The following values of ionisation energy and band gap were obtained by calculation for 9 films that contain oxygen. All calculations used HSE06@PBE as implemented in GPAW. Before these calculations, the structures were relaxed with PBEsol, which is not the method used here.

```
crystal             crystal structure                     film  ionisation energy (eV)  band gap (eV)
GeO2(100)                    P4_12_12                    5.0 Å                     9.8            5.4
Al2O3(11-20)                      R-3                    9.6 Å                     8.7            5.5
AlGaO3(100)                      C2/m                   17.5 Å                     8.2            5.0
MgZnCdO3(010)                      Cm                    6.6 Å                     7.1            3.0
Mg10Zn3Sn2O15(100)                  –  13 Å, Sn at the surface                     6.6            2.5
MgO(110)                    rock salt                   13.4 Å                     6.0            3.7
Ba2CaB2O6(100)                   C2/m                    4.2 Å                     4.9            3.7
LaAgO2(11-20)                    R-3m                    5.7 Å                     4.9            3.5
LaSO(110)                        Cmce                   10.7 Å                     4.1            2.8
```

- The largest band gap in the table is that of Al2O3(11-20), at 5.5 eV, and the smallest is that of Mg10Zn3Sn2O15(100), at 2.5 eV.
- The data show that a larger band gap is usually found alongside a higher ionisation energy.
- MgZnCdO3(010) and Ba2CaB2O6(100) do not follow the tendency. The ionisation energy is 7.1 eV for MgZnCdO3(010) and 4.9 eV for Ba2CaB2O6(100), so higher for MgZnCdO3(010), while the band gap of MgZnCdO3(010) (3.0 eV) is smaller than that of Ba2CaB2O6(100) (3.7 eV).